**Lattice parameter a, band gap on the k-point mesh and formation energy across crystals of space group Aea2 that contain oxygen**

We ran PBE+U calculations in VASP on 13 crystals of space group Aea2 that contain oxygen, and what you see in the table are the resulting lattice parameter a, band gap on the k-point mesh and formation energy. Zero stands for any gap under 0.1 eV.

| crystal | a (Å) | gap on the k-point mesh (eV) | formation energy (eV/atom) |
|---|---|---|---|
| FeCu5O4 | 4.695 | 0.51 | -0.71 |
| CoCu5O4 | 4.709 | 0.00 | -0.68 |
| Li4FeAgO4 | 4.919 | 2.07 | -1.72 |
| Cr2MoO6 | 5.392 | 1.34 | -2.07 |
| Sr3VCoO7 | 5.452 | 0.00 | -2.64 |
| CaV2Bi2O9 | 5.459 | 2.05 | -2.31 |
| CaNb2Cr2O9 | 5.484 | 1.35 | -2.77 |
| BaLaCoO4 | 5.500 | 1.25 | -2.73 |
| Sr3NbCoO7 | 5.539 | 0.57 | -2.85 |
| SrTa2Cr2O9 | 5.563 | 1.60 | -2.94 |
| Sr3TaCoO7 | 5.588 | 1.02 | -2.95 |
| Ba3NbCoO7 | 5.730 | 0.51 | -2.83 |
| SrV2Sb2O9 | 5.878 | 2.07 | -2.31 |

For formation energy, the two ends are CoCu5O4 at -0.68 eV/atom and Sr3TaCoO7 at -2.95 eV/atom. Now compare formation energy with lattice parameter a: crystals with a higher formation energy mostly have a smaller lattice parameter a. Against the trend, SrV2Sb2O9 has a higher formation energy than Sr3NbCoO7, -2.31 eV/atom against -2.85 eV/atom, and a lattice parameter a that is larger, 5.878 Å against 5.539 Å. There is another exception in Ba3NbCoO7 and SrTa2Cr2O9. Of the two, Ba3NbCoO7 has the higher formation energy, -2.83 eV/atom against -2.94 eV/atom, yet its lattice parameter a is larger than that of SrTa2Cr2O9: 5.730 Å compared with 5.563 Å. For the formation energy, the 5 crystals that contain strontium give a mean of -2.74 eV/atom, and all the others a mean of -1.98 eV/atom.